## The distance to the site's neighbours, density of states near the Fermi level and change in volume per atom of point defects in crystals that contain germanium

With PBEsol in GPAW, the distance to the site's neighbours, density of states near the Fermi level and change in volume per atom were calculated for 9 point defects in crystals that contain germanium, and the table collects the results.

| crystal | crystal structure | defect | mean distance to neighbours (Å) | DOS within 0.4 eV of the Fermi level (states/eV per atom) | change in volume (%) |
|---|---|---|---|---|---|
| Ca2CuGe | Amm2 | 16.7% Cd | 2.71 | 0.6 | 2.2 |
| GeSn | R-3m | 12.5% P | 2.60 | 0.2 | 0.1 |
| Ge3C | P3m1 | In-doped, cell of 36 atoms | 2.52 | 0.2 | 0.5 |
| Ge4Sn | Imm2 | 12.5% As | 2.49 | 0.2 | 1.4 |
| Si6Ge5Sn | P3m1 | 5.56% Al | 2.46 | 0.1 | 0.6 |
| NiPdGe | P4/nmm | 25% Co | 2.42 | 0.3 | -0.2 |
| Si5Ge3C2 | R3m | P-doped, cell of 30 atoms | 2.41 | 0.2 | 4.3 |
| Si2GeC | Pmn2_1 | 6.25% In | 2.24 | 0.1 | 2.9 |
| Ge | diamond | B-doped, cell of 54 atoms | 2.15 | 0.1 | -2.0 |

Across these crystals, the density of states near the Fermi level gives no clear indication of the change in volume per atom. The change in volume per atom ranges from -2.0 % for B-doped Ge to 4.3 % for P-doped Si5Ge3C2. Averaged over the 3 crystals that contain silicon, the change in volume per atom is 2.6 %, against 0.3 % for the rest.